# Computed mean nearest-neighbour distance and surface energy for a set of films with (10-10) faces

This table summarises the mean nearest-neighbour distance and surface energy of 18 films with (10-10) faces. Each value comes from a PET-MAD-S 1.6 calculation run in UPET.

\begin{tabular}{lrrrr}
\hline
crystal & crystal structure & film & mean nearest-neighbour distance (Å) & surface energy (J/m²) \\
\hline
Ru2B3(10-10) & P6\_3/mmc & 10.0 Å & 2.0109 & 2.850 \\
SrCa2F6(10-10) & P-3m1 & 10.2 Å & 2.2780 & 0.836 \\
InN(10-10) & wurtzite & 12.2 Å & 2.1088 & 1.416 \\
W2MoN3(10-10) & P-62m & 4.3 Å & 2.0835 & 2.459 \\
Pt(10-10) & hcp & 9.6 Å & 2.7233 & 1.213 \\
PdSb(10-10) & NiAs type & 3.5 Å & 2.6547 & 0.714 \\
RhPb(10-10) & P6/mmm & 11.4 Å & 2.7478 & 1.128 \\
Ta5NbN6(10-10) & P-62m & 9.0 Å & 2.0398 & 3.196 \\
Al3CoNi2(10-10) & P-3m1 & 10.5 Å & 2.4007 & 2.226 \\
NiCuSb2(10-10) & P-3m1 & 3.5 Å & 2.5259 & 0.625 \\
BaCu(10-10) & P6\_3/mmc & 11.7 Å & 2.8236 & 0.663 \\
Zr2HfN3(10-10) & P-3m1 & 8.3 Å & 2.1620 & 2.568 \\
Sc2VN3(10-10) & P-3m1 & 5.3 Å & 1.9851 & 2.629 \\
MgTe(10-10) & wurtzite & 8.0 Å & 2.7209 & 0.334 \\
InAs(10-10) & wurtzite & 14.9 Å & 2.6173 & 0.503 \\
Pb4SeS3(10-10) & R-3m & 4.9 Å & 2.7436 & 0.276 \\
CdTe(10-10) & wurtzite & 12.1 Å & 2.7867 & 0.245 \\
ZrTi(10-10) & P-3m1 & 10.5 Å & 2.8912 & 1.834 \\
\hline
\end{tabular}

In terms of surface energy, the extremes are Ta5NbN6(10-10) (3.196 J/m²) and CdTe(10-10) (0.245 J/m²). Crystals with a larger mean nearest-neighbour distance generally have a lower surface energy, although the trend is not without exceptions. The tendency does not hold for ZrTi(10-10) and InAs(10-10). The mean nearest-neighbour distance is 2.8912 Å for ZrTi(10-10) and 2.6173 Å for InAs(10-10), while the surface energy is 1.834 J/m² and 0.503 J/m² respectively, so the surface energy of ZrTi(10-10) is higher. A second departure from the trend is found for Pt(10-10) and NiCuSb2(10-10). Although the mean nearest-neighbour distance of Pt(10-10) is larger (2.7233 Å compared with 2.5259 Å), its surface energy is higher, at 1.213 J/m² against 0.625 J/m² for NiCuSb2(10-10). The 5 crystals that contain nitrogen have a mean surface energy of 2.454 J/m², compared with 1.034 J/m² for the rest.